The following table gives calculated values for 9 crystals that contain tellurium: the elastic constant C12, volume per atom and elastic constant C11, obtained with r2SCAN in the unnamed plane-wave code.

```
crystal      structure  C12 (GPa)  volume per atom (Å³)  C11 (GPa)
Na3TlTe3         Pm-3m      10.68                35.058       50.0
La3Te2S         I4/mmm      61.90                31.478       99.0
CdTe            P3_221      29.28                31.442       65.5
Hg3TeSeS          P3m1      41.17                30.226       66.4
Nb3Te4          P6_3/m      32.06                26.484       91.1
NaAgTe          P4/nmm      10.14                25.640       62.4
ZnTe         rock salt      41.73                23.502      100.4
Zr12MnNiTe4      P-62m      86.26                21.248      199.7
Ba2MgTeO6        Fm-3m      89.09                13.473      199.9
```

There is a general trend in the table. When the elastic constant C11 is higher, the volume per atom is in most cases smaller. The trend does not hold for La3Te2S and NaAgTe. Although La3Te2S has the higher elastic constant C11, 99.0 GPa compared with 62.4 GPa, its volume per atom of 31.478 Å³ is larger than that of NaAgTe, 25.640 Å³. Of the crystals in the table, Na3TlTe3 has the largest volume per atom (35.058 Å³) and Ba2MgTeO6 has the smallest volume per atom (13.473 Å³).